**Crystals of four elements and their calculated density, formation energy and volume per atom**

Calculations with r2SCAN+rVV10 in the unnamed code give the density, formation energy and volume per atom listed below for 14 crystals of four elements. The mean atomic masses are obtained from the formulas, not from the calculations.

| crystal | structure | density (g/cm³) | formation energy (eV/atom) | mean atomic mass (u) | volume per atom (Å³) |
|---|---|---|---|---|---|
| InB5PN5 | P3m1 | 3.55 | -0.2258 | 22.5 | 10.529 |
| Co2IrRuSi8 | Pmmm | 6.46 | -0.4053 | 53.0 | 13.623 |
| BaHf2PbO6 | P4/mmm | 9.31 | -3.2520 | 79.8 | 14.220 |
| MgGe4SnO6 | Pmm2 | 4.93 | -1.4117 | 44.1 | 14.865 |
| TaSn2BiO6 | Pmm2 | 7.49 | -1.7940 | 72.3 | 16.027 |
| GeBiSbS4 | R3m | 5.27 | -0.3241 | 75.9 | 23.937 |
| Ge4TeSe2S | Cm | 5.19 | -0.1732 | 76.0 | 24.305 |
| TiTaTe2Se2 | P-6m2 | 7.12 | -0.7844 | 107.0 | 24.947 |
| Re2Mo2Te7Se | Pm | 8.43 | -0.1581 | 128.0 | 25.211 |
| W2Mo2Te7Se | Pm | 8.31 | -0.2346 | 127.6 | 25.520 |
| In6SbAs2P3 | P31m | 5.25 | -0.2998 | 87.8 | 27.744 |
| Ga3GeBiTe7 | P3m1 | 6.68 | -0.1836 | 115.3 | 28.657 |
| Ge2Sb2Te4Se | Cm | 6.00 | -0.0639 | 108.7 | 30.079 |
| GeBiSbTe4 | R3m | 6.81 | -0.1389 | 130.5 | 31.849 |

Crystals with a higher formation energy tend to have a larger volume per atom as well. An exception is found in InB5PN5 and TiTaTe2Se2: although the formation energy of InB5PN5 is higher (-0.2258 eV/atom against -0.7844 eV/atom), its volume per atom is smaller than that of TiTaTe2Se2 (10.529 Å³ against 24.947 Å³).